This table covers 11 films with (11-20) faces. For each crystal it gives mean nearest-neighbour distance and surface energy. The values come from PBEsol calculations run in GPAW 26.7.0.

| crystal | crystal structure | film | mean nearest-neighbour distance (Å) | surface energy (J/m²) |
|---|---|---|---|---|
| NbN(11-20) | WC type | 5.9 Å | 2.0990 | 3.184 |
| YB2(11-20) | P6/mmm | 11.5 Å | 2.0591 | 2.273 |
| VAlC2(11-20) | R3m | 9.8 Å | 1.8697 | 2.160 |
| LiRh(11-20) | WC type | 7.9 Å | 2.5592 | 1.724 |
| LiGaGe(11-20) | P6_3mc | 10.5 Å | 2.5781 | 0.774 |
| AlBAs2(11-20) | R3m | 9.2 Å | 2.1499 | 0.645 |
| AlInAsP(11-20) | P3m1 | 8.1 Å | 2.4245 | 0.571 |
| GaInSbAs(11-20) | R3m | 10.8 Å | 2.5417 | 0.557 |
| GaInTe2(11-20) | R-3m | 6.4 Å | 2.8092 | 0.418 |
| Pb2TeS(11-20) | P3m1 | 8.6 Å | 2.8333 | 0.303 |
| RbLi4La(11-20) | P6/mmm | 7.8 Å | 3.1888 | 0.289 |

The surface energy is highest for NbN(11-20) (3.184 J/m²) and lowest for RbLi4La(11-20) (0.289 J/m²). Crystals with a larger mean nearest-neighbour distance mostly have a lower surface energy. Compare NbN(11-20) with VAlC2(11-20). The mean nearest-neighbour distance is 2.0990 Å for NbN(11-20) and 1.8697 Å for VAlC2(11-20), so it is larger for NbN(11-20). The surface energy is 3.184 J/m² for NbN(11-20) and 2.160 J/m² for VAlC2(11-20), which is higher for NbN(11-20). Of the crystals in the table, 3 contain indium. Their mean surface energy is 0.515 J/m². For the rest the mean is 1.419 J/m².